Density of states near the Fermi level, substitution energy, change in volume per atom and distance to the site's neighbours for a set of oxygen-doped crystals that contain nitrogen

The table below lists the density of states near the Fermi level, substitution energy, change in volume per atom and distance to the site's neighbours of 10 oxygen-doped crystals that contain nitrogen, as calculated with PBEsol in Quantum ESPRESSO.

```
crystal,crystal structure,defect,DOS within 0.4 eV of the Fermi level (states/eV per atom),substitution energy (eV),change in volume (%),mean distance to neighbours (Å)
ZrMoN2,P-6m2,"O-doped, cell of 36 atoms",0.519,-1.165,0.934,2.40
WMo3N4,P-6m2,"O-doped, cell of 32 atoms",0.423,-0.053,0.488,2.23
Nb2CN,Amm2,"O-doped, cell of 24 atoms",0.393,-2.794,0.456,2.34
Ti4NbN5,C2/m,"O-doped, cell of 30 atoms",0.420,-1.418,0.308,2.22
ZrHfTiN3,P3m1,"O-doped, cell of 24 atoms",0.359,-1.315,0.264,2.27
HfN,rock salt,"O-doped, cell of 32 atoms",0.289,-0.908,0.156,2.34
NbN,WC type,"O-doped, cell of 36 atoms",0.099,-0.985,0.115,2.24
Zr4HfN5,Immm,"O-doped, cell of 30 atoms",0.318,-1.347,0.041,2.33
Hf3NbN4,Pm-3m,"O-doped, cell of 32 atoms",0.373,-0.941,0.035,2.30
ZrN,rock salt,"O-doped, cell of 54 atoms",0.315,-1.322,0.005,2.34
```

Among the crystals listed, O-doped ZrMoN2 has the highest density of states near the Fermi level, at 0.519 states/eV per atom, and O-doped NbN the lowest, at 0.099 states/eV per atom. A tendency can be seen for the change in volume per atom to be larger in those crystals whose density of states near the Fermi level is higher. One departure from this pattern concerns O-doped Hf3NbN4 and O-doped HfN. The density of states near the Fermi level of O-doped Hf3NbN4 is higher (0.373 states/eV per atom against 0.289 states/eV per atom), while its change in volume per atom is smaller (0.035 % against 0.156 %). The same departure is seen for O-doped ZrN relative to O-doped NbN: with 0.315 states/eV per atom against 0.099 states/eV per atom, O-doped ZrN has the higher density of states near the Fermi level, and yet its change in volume per atom (0.005 %) is smaller than that of O-doped NbN (0.115 %). These are neutral defects. Their energies are referenced to atoms exchanged with the pure elements.